## Table: defect formation energy, maximum shift of a host atom and outward shift of the neighbours of tellurium vacancies

Below are 15 tellurium vacancies with their defect formation energy, maximum shift of a host atom and outward shift of the neighbours. All values were calculated with SevenNet-l3i5+D3(BJ) in SevenNet 0.13.0.

<table>
<tr><th>crystal</th><th>crystal structure</th><th>defect</th><th>defect formation energy (eV)</th><th>max. shift of a host atom (Å)</th><th>mean outward shift of neighbours (Å)</th></tr>
<tr><td>Cd2PbTe2Se</td><td>Cm</td><td>Te vacancy (site 4 of 4), cell of 35 atoms</td><td>1.62</td><td>0.995</td><td>-0.828</td></tr>
<tr><td>CdTe</td><td>wurtzite</td><td>Te vacancy, cell of 35 atoms</td><td>2.43</td><td>0.957</td><td>-0.606</td></tr>
<tr><td>Cd5Te4S</td><td>R3m</td><td>Te vacancy (site 4 of 4), cell of 29 atoms</td><td>2.27</td><td>1.110</td><td>-0.596</td></tr>
<tr><td>Al4TeSe2S</td><td>P3m1</td><td>Te vacancy, cell of 31 atoms</td><td>1.52</td><td>0.391</td><td>-0.386</td></tr>
<tr><td>Ga2TeSe</td><td>P6_3mc</td><td>Te vacancy, cell of 31 atoms</td><td>1.98</td><td>0.390</td><td>-0.370</td></tr>
<tr><td>Ga3InTe2Se2</td><td>P3m1</td><td>Te vacancy (site 1 of 2), cell of 31 atoms</td><td>2.17</td><td>0.378</td><td>-0.365</td></tr>
<tr><td>In4TeSe2S</td><td>P3m1</td><td>Te vacancy, cell of 31 atoms</td><td>1.48</td><td>0.244</td><td>-0.234</td></tr>
<tr><td>Sb4Te3Se3</td><td>Pm</td><td>Te vacancy (site 1 of 6), cell of 39 atoms</td><td>1.33</td><td>0.581</td><td>-0.209</td></tr>
<tr><td>BiSb3Te3S3</td><td>R3m</td><td>Te vacancy (next to 3 Sb), cell of 29 atoms</td><td>0.95</td><td>0.274</td><td>-0.203</td></tr>
<tr><td>ScSnSbTe4</td><td>–</td><td>Te vacancy (next to 3 Sb), sheet, cell of 27 atoms</td><td>1.12</td><td>0.290</td><td>-0.134</td></tr>
<tr><td>Sb2Te2Se</td><td>P-1</td><td>Te vacancy (site 1 of 3), cell of 29 atoms</td><td>1.08</td><td>0.243</td><td>-0.059</td></tr>
<tr><td>BiSb3Te3Se3</td><td>R3m</td><td>Te vacancy (site 3 of 3), cell of 29 atoms</td><td>1.23</td><td>0.282</td><td>-0.037</td></tr>
<tr><td>LiSbTe2</td><td>P-3m1</td><td>Te vacancy, cell of 35 atoms</td><td>1.46</td><td>0.173</td><td>-0.009</td></tr>
<tr><td>Mo2TeSeS2</td><td>P3m1</td><td>Te vacancy, cell of 23 atoms</td><td>1.23</td><td>0.039</td><td>0.032</td></tr>
<tr><td>ScSb3Te4Se2</td><td>Pm</td><td>Te vacancy (site 2 of 4), cell of 29 atoms</td><td>1.53</td><td>0.447</td><td>0.072</td></tr>
</table>

- Of all the crystals here, the Te vacancy in CdTe has the highest defect formation energy (2.43 eV) and the Te vacancy in BiSb3Te3S3 the lowest (0.95 eV).
- If you compare two crystals, the one with the larger maximum shift of a host atom usually has the higher defect formation energy as well.
- The Te vacancy in Sb4Te3Se3 has a larger maximum shift of a host atom than the Te vacancy in Ga3InTe2Se2 (0.581 Å against 0.378 Å), but its defect formation energy, 1.33 eV, is lower than that of the Te vacancy in Ga3InTe2Se2, 2.17 eV.

Each defect is neutral, and its energy is taken relative to the pure elements for the atoms exchanged.